Density and mean nearest-neighbour distance of crystals of two elements

The unnamed code with VASP 6.6.1 was used with AFQMC to calculate density and mean nearest-neighbour distance. The calculations cover 7 crystals of two elements. The table below gives the results. The chemical formula alone gives the mean atomic mass. It is listed for reference, not as a calculated result.

```
crystal,density (g/cm³),mean nearest-neighbour distance (Å),mean atomic mass (u)
BaO (rock salt),6.00,2.768,76.66
SrO (rock salt),5.03,2.577,51.81
CdF2 (fluorite),6.43,2.328,50.14
BeSe (zinc blende),4.32,2.223,43.99
CaO (rock salt),3.36,2.402,28.04
MgO (rock salt),3.59,2.105,20.15
BeO (rock salt),3.49,1.812,12.51
```

Of all crystals in the table, BaO has the largest mean nearest-neighbour distance, with 2.768 Å. BeO has the smallest, with 1.812 Å. Sorting by mean nearest-neighbour distance gives a rough picture of the mean atomic mass. Crystals with a larger mean nearest-neighbour distance mostly also have a higher mean atomic mass. CaO and CdF2 are an example of an exception. Although the mean nearest-neighbour distance of CaO is larger, at 2.402 Å against 2.328 Å, its mean atomic mass is lower, at 28.04 u against 50.14 u. The series BeO 1.812 Å, MgO 2.105 Å, CaO 2.402 Å, SrO 2.577 Å, BaO 2.768 Å replaces one element by the next one down its group. Each step raises the mean nearest-neighbour distance.